We calculated the distance to the site's neighbours and maximum gap near the Fermi level for 11 point defects in crystals that contain selenium with rVV10 in the unnamed code. The results are given in the table.

```
crystal,crystal structure,defect,mean distance to neighbours (Å),max. gap near the Fermi level (eV)
Ge7SnSe8,Cm,"Cl-doped, cell of 32 atoms",2.8960,0.73
GeSb2Se4,R3m,"Al-doped, cell of 28 atoms",2.4029,0.28
HfSe2,CdI2 type,11.1% Te,2.8189,0.60
WSe2,P6_3/mmc,"Sb-doped, cell of 24 atoms",2.7979,0.87
Ga3Se2S,P3m1,"P-doped, cell of 36 atoms",2.3718,0.45
Ge2SeS,P2_1/m,"Al-doped, cell of 32 atoms",2.4269,0.29
MoSe2,P6_3/mmc,"Zr-doped, cell of 24 atoms",2.6602,0.51
Ga3InSe4,P3m1,"Al-doped, cell of 32 atoms",2.4735,0.22
W2Se3S,P3m1,"Cl-doped, cell of 24 atoms",2.5750,0.61
Ge2SnPbSe4,Pm,"12.5% Cl, +2.25% biaxial strain in the (001) plane",2.8567,0.58
W4Te3Se5,Pm,"V-doped, cell of 24 atoms",2.5926,0.63
```

In this set, the maximum gap near the Fermi level ranged from 0.22 eV for Al-doped Ga3InSe4 to 0.87 eV for Sb-doped WSe2. On the whole, the maximum gap near the Fermi level was larger where the distance to the site's neighbours was larger. For Al-doped Ga3InSe4 compared with P-doped Ga3Se2S, the tendency was reversed. The distance to the site's neighbours was 2.4735 Å against 2.3718 Å, while the maximum gap near the Fermi level was 0.22 eV against 0.45 eV, so Al-doped Ga3InSe4 had the larger distance to the site's neighbours and still the smaller maximum gap near the Fermi level. We split the table into the 3 crystals that contain tungsten and the others. The mean maximum gap near the Fermi level was 0.70 eV for the first group and 0.46 eV for the second.